The table below lists the maximum zone-centre phonon frequency without LO shift, formation energy and minimum optical phonon frequency of 9 crystals that contain zirconium, as calculated with PBEsol in VASP 6.6.1.

| crystal | max. phonon at Γ, no LO shift (cm⁻¹) | formation energy (eV/atom) | min. optical phonon at Γ (cm⁻¹) |
|---|---|---|---|
| KLaZr2O6 (P4/mmm) | 756.6 | −3.301 | −81.15 |
| ZrNiSi4 (R-3m) | 418.4 | −0.486 | 130.92 |
| ZrSiO4 (P2_12_12) | 801.4 | −2.977 | −103.10 |
| Zr3Al3Cu2Pd (P-62m) | 348.3 | −0.580 | 131.17 |
| Zr2CN4 (P-3m1) | 2104.0 | −1.217 | 148.47 |
| Ba2ZrTiO6 (Pmm2) | 707.4 | −3.299 | −225.06 |
| Zr5HfN6 (C2/m) | 510.5 | −1.977 | 126.48 |
| ZrHfS4 (P-4m2) | 375.2 | −1.384 | −58.82 |
| ZrTaAlC (P-6m2) | 633.9 | −0.654 | 65.76 |

On the whole, a higher minimum optical phonon frequency is accompanied by a higher formation energy, though some exceptions occur. The trend does not hold for Zr2CN4 and ZrNiSi4: although Zr2CN4 has the higher minimum optical phonon frequency of the two (148.47 cm⁻¹ against 130.92 cm⁻¹), its formation energy of −1.217 eV/atom is lower than the −0.486 eV/atom of ZrNiSi4. At one end of the range lies ZrNiSi4, whose formation energy of −0.486 eV/atom is the highest in the table. At the other end lies KLaZr2O6, with −3.301 eV/atom. The table may be divided into the 3 crystals that contain oxygen and the others. The mean formation energy is −3.192 eV/atom in the first group and −1.050 eV/atom in the second. It should be observed that the negative entries in the phonon table stand for imaginary frequencies. Their presence means that the structure is unstable in this form.